## Calculated Poisson's ratio, longitudinal speed of sound and Young's modulus for crystals that contain rhenium

The table gives Poisson's ratio, longitudinal speed of sound and Young's modulus of 21 crystals that contain rhenium. These are calculated values, obtained with PET-OMat-S in UPET.

```
crystal,structure,Poisson's ratio,longitudinal speed of sound (km/s),Young's modulus (GPa)
ScReC2,P6_3/mmc,0.2368,7.1,415.49
ReW3,P4/mmm,0.3036,5.0,356.41
TaReW2,F-43m,0.2926,5.0,352.73
TaRe2,I4/mmm,0.3001,5.0,347.64
AlRe2B2,Cmmm,0.3114,5.9,324.35
ReO3,ReO3 type,0.2803,7.4,308.01
Co3Re,Imm2,0.2980,5.5,289.19
TiTaRe2,P4mm,0.3093,4.9,276.43
GaIrRe6,P4/nmm,0.3456,4.6,250.02
Mn2ReSi,Heusler,0.3576,5.9,232.74
Mn2Re2O7,Fd-3m,0.3023,6.0,195.90
Y2Re4SiGeC2,Amm2,0.3388,5.2,191.27
GaIrRe6,P4/mmm,0.3919,4.5,188.57
BaSrMgReO6,F-43m,0.2728,5.7,174.32
Zr3TiRe8,P3m1,0.3845,4.8,172.27
Zn2Re2O7,Fd-3m,0.3142,5.5,167.89
Li12ReMoN8,P-4m2,0.1614,6.8,158.84
ReW2S6O3,Cmmm,0.2399,5.9,143.68
ReTeS,F-43m,0.2543,3.8,106.46
GaHgRe2,P4/mmm,0.1853,2.3,79.55
CrReO4,P-43m,0.2421,3.1,47.12
```

The Poisson's ratio ranges from 0.1614 for Li12ReMoN8 to 0.3919 for GaIrRe6 (P4/mmm). The Young's modulus does not follow the Poisson's ratio in any clear way in this set. Compare ScReC2 and ReW2S6O3. Poisson's ratio: 0.2368 and 0.2399, almost equal. Young's modulus: 415.49 GPa and 143.68 GPa, clearly apart.